Computed volume per atom, density, Fermi velocity and formation energy for crystals of space group P-6m2

What the table holds is the volume per atom, density, Fermi velocity and formation energy of 9 crystals of space group P-6m2, and every value comes from an r2SCAN calculation run in VASP.

| crystal | volume per atom (Å³) | density (g/cm³) | mean Fermi velocity (×10⁵ m/s) | formation energy (eV/atom) |
|---|---|---|---|---|
| Mg2Bi | 25.9 | 5.5 | 9.172 | 0.030 |
| Li2CdSn | 21.0 | 4.8 | 9.129 | 0.036 |
| Li2CdSi | 18.2 | 3.5 | 8.082 | 0.310 |
| GaBC | 10.8 | 4.7 | 7.811 | 0.265 |
| Ni2BiAs | 16.7 | 10.0 | 5.954 | −0.085 |
| WMoC2 | 10.4 | 12.1 | 5.458 | −0.213 |
| VWC2 | 11.4 | 9.5 | 4.923 | −0.235 |
| TaVCO | 11.7 | 9.2 | 3.105 | −0.951 |
| NbCrN2 | 9.6 | 7.5 | 2.015 | −0.785 |

- Most of the time, the crystal with the higher Fermi velocity is also the one with the larger volume per atom.
- Take GaBC and TaVCO, though. The Fermi velocity of GaBC is higher, 7.811 ×10⁵ m/s to 3.105 ×10⁵ m/s, but its volume per atom, at 10.8 Å³, is smaller than the 11.7 Å³ of TaVCO.
- On average, the 4 crystals that contain carbon come to a volume per atom of 11.1 Å³, while the remaining crystals average 18.3 Å³.